# Crystals that contain arsenic and their calculated Debye temperature and minimum optical phonon frequency

We calculated the Debye temperature and minimum optical phonon frequency of 6 crystals that contain arsenic with PBE+D3(BJ) as implemented in VASP, and the table that follows reports the values obtained.

```
crystal,elastic Debye temperature (K),min. optical phonon at Γ (cm⁻¹)
AsI3 (P-31m),117.0,42.9
Al2BiAs (P-4m2),263.5,52.0
Al3SbAs2 (I-4m2),342.3,67.7
Al2SbAs (P-4m2),325.1,73.5
Al4Sb3As (P-43m),302.7,64.1
AsPTe2Se (R3m),257.0,60.0
```

The minimum optical phonon frequency spans a range from 42.9 cm⁻¹ for AsI3 up to 73.5 cm⁻¹ for Al2SbAs. The minimum optical phonon frequency and the Debye temperature broadly rise together: crystals whose minimum optical phonon frequency is higher usually also have a higher Debye temperature. Not all crystals follow the trend, as Al2SbAs and Al3SbAs2 show. The minimum optical phonon frequency is higher for Al2SbAs (73.5 cm⁻¹ versus 67.7 cm⁻¹), but the Debye temperature of Al2SbAs, 325.1 K, is lower than that of Al3SbAs2, 342.3 K. Splitting the table into the 3 crystals that contain antimony and the rest, we obtain mean minimum optical phonon frequency values of 68.4 cm⁻¹ and 51.6 cm⁻¹, respectively.